Crystals that contain sulfur: net spin moment per atom and mean nearest-neighbour distance

This table holds calculated net spin moment per atom and mean nearest-neighbour distance for 9 crystals that contain sulfur. The method was rev-vdW-DF2, run in VASP. One column is different: the mean atomic mass is taken from the formula, not from the calculations.

```
crystal     structure  net moment per atom (μB)  mean nearest-neighbour distance (Å)  mean atomic mass (u)
MnFeP2S6           C2                      0.78                                 2.14                 36.51
CrS2            I-42d                      0.66                                 2.17                 38.71
Ga2NiS4          C2/m                      0.00                                 2.29                 46.63
V2WMoS8         P-6m2                      0.12                                 2.38                 53.18
VSbS3            P3m1                      0.40                                 2.42                 53.78
MnSbS3           C2/m                      0.00                                 2.37                 54.58
Ti2CrSe4S2       P3m1                      0.24                                 2.47                 58.64
Co3Se2S        P4/nmm                      0.13                                 2.24                 61.13
CrGaS2I2         Pmm2                      0.50                                 2.53                 73.27
```

Compare VSbS3 and MnSbS3. The mean atomic mass is nearly equal, 53.78 u against 54.58 u, but the net spin moment per atom is not: 0.40 μB for VSbS3, 0.00 μB for MnSbS3. The mean atomic mass says little about the net spin moment per atom here. The two do not follow each other in any clear way.